Bulk modulus and shear modulus across crystals that contain silicon

For 11 crystals that contain silicon we calculated the bulk modulus and shear modulus with PET-OMAD-S in UPET 0.3.1, and the results are gathered in the table below.

```
crystal      structure  bulk modulus (GPa)  shear modulus (GPa)
MgAlSi          P4/nmm                60.5                   19
Si2SnO6             C2                27.7                   23
Mg4SiPb         P4/mmm                45.0                   31
ZrMoSiGe        P4/mmm               152.6                   36
Si2Ge3Sn2C         R3m                73.8                   37
SiGe7           Pmn2_1                69.8                   43
PdSi4             Ccce               129.0                   52
SiGePbN4    I2_12_12_1               144.8                   61
TiBeSi        P6_3/mmc               126.3                   81
ZrTaWMoSi8          P2               174.1                  112
Nb3VSiC3          P3m1               227.0                  126
```

Looking at the shear modulus, the values span from 19 GPa for MgAlSi to 126 GPa for Nb3VSiC3. The bulk modulus and the shear modulus broadly move together here, with a higher bulk modulus typically paired with a higher shear modulus. One exception to this is ZrMoSiGe, which has a higher bulk modulus than TiBeSi (152.6 GPa against 126.3 GPa), yet its shear modulus of 36 GPa is lower than the 81 GPa of TiBeSi.